### Values of minimum direct gaps across crystals of two elements

The table lists the minimum direct gaps of 13 crystals of two elements, calculated with HSE03 in VASP. The structures used here were obtained from an earlier relaxation with LDA. The mean atomic mass requires no calculation, as the formula determines it.

```
crystal  structure  mean atomic mass (u)  minimum direct gap (eV)
CeO2      fluorite                 57.37                     3.55
GeO2      I4_1/amd                 34.88                     5.01
PbSe     rock salt                143.09                     0.43
Cu2O         Pn-3m                 47.70                     1.96
SnO2      I4_1/amd                 50.24                     3.71
Ag2O         Pn-3m                 77.25                     1.06
HgS       wurtzite                116.33                     0.37
GeSe     rock salt                 75.80                     0.18
HfO2      fluorite                 70.16                     5.24
SiC           R-3m                 20.05                     2.45
CdS       wurtzite                 72.23                     2.14
MgS       wurtzite                 28.18                     4.47
TiO2          C2/m                 26.62                     4.34
```

The largest minimum direct gap belongs to HfO2 (5.24 eV), the smallest to GeSe (0.18 eV). In most cases, the minimum direct gap is smaller where the mean atomic mass is higher.

HfO2 departs from this trend: its mean atomic mass of 70.16 u exceeds the 20.05 u of SiC, yet its minimum direct gap of 5.24 eV is larger than the 2.45 eV of SiC. Averaged over the 7 crystals that contain oxygen, the minimum direct gap is 3.55 eV. The remaining crystals average 1.67 eV.